Crystals that contain tantalum compared by density, effective hole mass and formation energy

For 6 crystals that contain tantalum the table gives density, effective hole mass and formation energy. The numbers were calculated with LAK, run in VASP.

<table>
<tr><th>crystal</th><th>structure</th><th>density (g/cm³)</th><th>hole mass (mₑ)</th><th>formation energy (eV/atom)</th></tr>
<tr><td>LaTaO4</td><td>P-4m2</td><td>8.20</td><td>4.34</td><td>-3.266</td></tr>
<tr><td>ScTaO4</td><td>P-4m2</td><td>7.40</td><td>1.33</td><td>-3.414</td></tr>
<tr><td>TaRuBi</td><td>half-Heusler</td><td>12.72</td><td>0.66</td><td>0.013</td></tr>
<tr><td>TaRuAs</td><td>half-Heusler</td><td>11.00</td><td>0.64</td><td>-0.527</td></tr>
<tr><td>TaAlPb2O6</td><td>P4/mmm</td><td>9.57</td><td>0.56</td><td>-2.551</td></tr>
<tr><td>Sr2TaBiO6</td><td>R-3</td><td>7.20</td><td>0.52</td><td>-2.825</td></tr>
</table>

Crystals with a higher density tend to have a higher formation energy as well, though not in every case. LaTaO4 breaks this: its density is higher than that of Sr2TaBiO6, 8.20 g/cm³ against 7.20 g/cm³, yet its formation energy is lower, -3.266 eV/atom against -2.825 eV/atom. TaRuBi has the highest formation energy in the table, 0.013 eV/atom, while ScTaO4 has the lowest, -3.414 eV/atom.